## Point defects in crystals that contain molybdenum and their density of states near the Fermi level, maximum shift of a host atom, defect formation energy and outward shift of the neighbours

The table below lists density of states near the Fermi level, maximum shift of a host atom, defect formation energy and outward shift of the neighbours for 9 point defects in crystals that contain molybdenum, all calculated with rev-vdW-DF2 in VASP.

```
crystal    crystal structure                                              defect  DOS within 0.4 eV of the Fermi level (states/eV per atom)  max. shift of a host atom (Å)  defect formation energy (eV)  mean outward shift of neighbours (Å)
NbMo3Se8               P-6m2          Mo vacancy (site 1 of 2), cell of 35 atoms                                                        0.5                          0.055                         5.255                                 0.007
TaMoSe2S2              P-6m2                        Mo vacancy, cell of 23 atoms                                                        0.7                          0.031                         5.005                                -0.029
TiMoTe2S2              P-6m2                 Te-on-Ti antisite, cell of 24 atoms                                                        0.5                          0.188                         4.454                                 0.182
TiMoS4                 P-6m2   Mo-on-S antisite (next to 3 Mo), cell of 24 atoms                                                        0.5                          0.277                         3.755                                -0.160
TaMoSe4                P-6m2  Mo-on-Se antisite (next to 3 Ta), cell of 24 atoms                                                        0.2                          0.277                         3.725                                -0.093
TiMoSeS3                P3m1  Mo-on-Se antisite (next to 3 Mo), cell of 36 atoms                                                        0.5                          0.325                         3.588                                -0.234
ReWMo2S8                Pmm2  S vacancy (next to 1 Mo and 2 W), cell of 23 atoms                                                        0.4                          0.048                         3.306                                -0.033
TaMoTeSe3               P3m1                 Mo-on-Te antisite, cell of 24 atoms                                                        0.3                          0.311                         2.305                                -0.132
VMoTe3Se                P3m1                         V vacancy, cell of 23 atoms                                                        0.4                          0.035                         1.855                                 0.016
```

The outward shift of the neighbours and the maximum shift of a host atom mostly move in opposite directions in this table. The Te-on-Ti antisite in TiMoTe2S2 runs against this tendency: its outward shift of the neighbours of 0.182 Å is larger than that of the Mo vacancy in TaMoSe2S2 (-0.029 Å), yet its maximum shift of a host atom, 0.188 Å, is larger than the 0.031 Å of the Mo vacancy in TaMoSe2S2. The Mo-on-Se antisite in TiMoSeS3 shows the largest maximum shift of a host atom in the table (0.325 Å), while the Mo vacancy in TaMoSe2S2 shows the smallest (0.031 Å).

Defect energies are given for neutral defects, with atoms exchanged with the pure elements.